Computed formation energy and volume per atom in crystals of space group Pm

We calculated the formation energy and volume per atom of 9 crystals of space group Pm with PBEsol in VASP and give the results in the table. The column for mean atomic mass is taken from the formula alone.

| crystal | formation energy (eV/atom) | mean atomic mass (u) | volume per atom (Å³) |
|---|---|---|---|
| InSn4Sb3Se10 | -0.3348 | 96.9 | 27.2 |
| Ni2Pd4GeSn2 | -0.4073 | 94.8 | 15.3 |
| CoPd3Pt4Si8 | -0.6825 | 86.4 | 14.3 |
| Ta4NbCr3C4 | -0.3783 | 85.1 | 12.2 |
| SiGeSn2 | 0.1042 | 84.5 | 27.8 |
| Co3PdGe4 | -0.3368 | 71.7 | 13.5 |
| CoNi4Pt3Si8 | -0.6499 | 69.0 | 13.0 |
| Sc3GaIn2N6 | -0.9703 | 43.2 | 11.4 |
| Si12GeC3 | 0.2483 | 27.9 | 16.1 |

The formation energy is highest for Si12GeC3 (0.2483 eV/atom) and lowest for Sc3GaIn2N6 (-0.9703 eV/atom). On the whole, the formation energy rises with the volume per atom: where the volume per atom is larger, the formation energy tends to be higher too. CoPd3Pt4Si8 and Ta4NbCr3C4 go the other way. Although the volume per atom of CoPd3Pt4Si8 is larger (14.3 Å³ versus 12.2 Å³), its formation energy of -0.6825 eV/atom is lower than the -0.3783 eV/atom found for Ta4NbCr3C4. Split by whether they contain germanium, the crystals give mean formation energies of -0.0979 eV/atom (the 4 that do) and -0.6032 eV/atom (the rest).